## A table of crystals of space group P4/nmm: mean nearest-neighbour distance, density and band gap

The table brings together 12 crystals of space group P4/nmm and their mean nearest-neighbour distance, density and band gap, every figure the result of a calculation with vdW-DF-C09, run in SIESTA.

```
crystal    mean nearest-neighbour distance (Å)  density (g/cm³)  band gap (eV)
TiAu                                    2.7039             12.3          0.000
LaCoNiGe2                               2.5314              7.9          0.000
SnPbO2                                  2.2925              7.8          0.506
TiCd                                    2.8404              7.3          0.000
SnO                                     2.2589              6.3          0.000
BaSnO2                                  2.4227              6.3          1.727
GeSnO2                                  2.1794              5.9          0.671
SrPbH4                                  2.2326              5.7          0.420
YIO                                     2.6032              5.6          3.300
SrIF                                    2.7833              5.2          4.240
SrBrF                                   2.7185              4.9          5.442
SrClF                                   2.6549              4.1          6.215
```

As a loose trend, the density is lower in those crystals whose band gap is larger. The trend is not without exceptions. The band gap of SnPbO2 is larger than that of SnO, 0.506 eV compared with 0.000 eV, but the density of SnPbO2 is higher: 7.8 g/cm³ against 6.3 g/cm³.

The series SrClF 4.1 g/cm³, SrBrF 4.9 g/cm³, SrIF 5.2 g/cm³ shows the density increasing steadily as one element is swapped for the next one down its group. The density spans the range from 4.1 g/cm³ for SrClF to 12.3 g/cm³ for TiAu.